### Crystals of two elements: calculated Young's modulus and elastic constant C44

Listed below are 9 crystals of two elements together with their Young's modulus and elastic constant C44, as calculated with RPBE in VASP.

| crystal | structure | Young's modulus (GPa) | C44 (GPa) |
|---|---|---|---|
| ZnCu | CsCl type | 83.2 | 76.5 |
| SnO2 | rutile | 207.1 | 80.6 |
| InSb | zinc blende | 46.5 | 23.8 |
| PbTe | rock salt | 55.2 | 13.9 |
| ScSb | rock salt | 85.3 | 23.1 |
| RuGe | CsCl type | 181.2 | 41.6 |
| WN2 | P-6m2 | 553.4 | 222.4 |
| ZrN | rock salt | 355.9 | 114.0 |
| SiGe | zinc blende | 128.7 | 64.9 |

- Of the crystals in the table, WN2 has the highest elastic constant C44, at 222.4 GPa, and PbTe the lowest, at 13.9 GPa.
- Crystals with a higher elastic constant C44 mostly show a higher Young's modulus too, even if a few do not follow this pattern.
- A counterexample is provided by ZnCu and RuGe. With an elastic constant C44 of 76.5 GPa, ZnCu lies above RuGe at 41.6 GPa, but its Young's modulus, at 83.2 GPa, is lower than the 181.2 GPa found for RuGe.